# Crystals of space group Pmm2: volume per atom and minimum optical phonon frequency

This page collects volume per atom and minimum optical phonon frequency for 7 crystals of space group Pmm2. All values come from PBEsol calculations in GPAW 26.7.0.

```
crystal   volume per atom (Å³)  min. optical phonon at Γ (cm⁻¹)
ZrSiGe2                 19.504                            -85.3
Si11Ge                  20.339                             89.7
GeSn2C                  21.017                             80.4
AlTlAsP                 24.730                             58.8
SrCdAsCl                25.765                             15.8
CdHgTeSe                31.301                             24.5
SrPbPBr                 39.994                            -29.4
```

- For volume per atom, the values run between 19.504 Å³ for ZrSiGe2 and 39.994 Å³ for SrPbPBr.
- Sorting by volume per atom does not bring the minimum optical phonon frequency values into any clear order.
- For the 3 crystals that contain germanium, the mean volume per atom is 20.287 Å³. For all others it is 30.447 Å³.

We list imaginary phonon frequencies as negative numbers here. Any negative entry shows that the structure is unstable in this form.